The table below gives the density of states near the Fermi level and degree of spin polarisation near the Fermi level of 9 crystals that contain cobalt. I calculated all values with LDA in GPAW 26.7.0. The structures used here had previously been relaxed with PBE.

| crystal | DOS within 0.2 eV of the Fermi level (states/eV per atom) | degree of spin polarisation (%) |
|---|---|---|
| Co3SnC (Pm-3m) | 0.957 | 5.93 |
| CoMoGe (P-62m) | 1.429 | 10.66 |
| Co5Ru (P2/m) | 1.579 | 29.25 |
| Co2NiRu3 (P4/mmm) | 1.656 | 36.37 |
| CoPdGe (P-62m) | 1.036 | 42.36 |
| FeCo7 (Pmm2) | 1.036 | 52.40 |
| CoCu (WC type) | 1.154 | 68.62 |
| Co7Cu (P4/mmm) | 1.173 | 71.13 |
| Co4N (Pm-3m) | 1.421 | 76.78 |

Among these crystals, the degree of spin polarisation near the Fermi level reaches its maximum of 76.78 % for Co4N and its minimum of 5.93 % for Co3SnC. The density of states near the Fermi level does not follow the degree of spin polarisation near the Fermi level in any evident way here.